Point defects in crystals that contain zinc and their change in volume per atom and distance to the site's neighbours

Calculated values of change in volume per atom and distance to the site's neighbours are reported here for 14 point defects in crystals that contain zinc. They were obtained with UPET at the PET-OMAD-S level.

```
crystal      crystal structure                                                                defect  change in volume (%)  mean distance to neighbours (Å)
ZnHg3Te4                 P-43m                                                              8.33% Al                −0.604                           2.6565
LuZnInNi                 F-43m                                            Ga-doped, cell of 32 atoms                 0.382                           2.8261
ZnCu2GeTe4                 I-4                                            Li-doped, cell of 40 atoms                −0.253                           2.6232
ZnCdSeS                   P3m1  Sb-doped, −1.5% biaxial strain in the (0001) plane, cell of 36 atoms                 1.107                           2.6503
ZnO                zinc blende                                                              6.25% Cl                 3.943                           2.3883
Mg3Zn5O8                  P3m1                                            Al-doped, cell of 48 atoms                −0.238                           1.8031
Sr2ZnBiP                P2_1/m                                            Sn-doped, cell of 30 atoms                −0.700                           2.6210
ZnCdO2                  Pmn2_1                                                                25% In                −0.249                           2.1294
HfZn2              cubic Laves                                                                25% Ta                −2.423                           2.9925
ZnSnP2                   I-42d                                                                25% Te                 2.913                           2.8146
Sc4Zn2CuIr                R-3m                                            Zr-doped, cell of 32 atoms                 0.285                           2.8141
Mg3Zn4Se4S3               Imm2                                                                 25% P                −1.926                           2.3567
Zn2TeSe                  P-4m2                                            Ga-doped, cell of 32 atoms                 0.570                           2.5467
ZnCu                 CsCl type                                            Nb-doped, cell of 32 atoms                 1.803                           2.6044
```

No clear relation between the change in volume per atom and the distance to the site's neighbours is apparent in this table. The mean distance to the site's neighbours is 2.1069 Å for the 3 crystals that contain oxygen and 2.6824 Å for those that do not.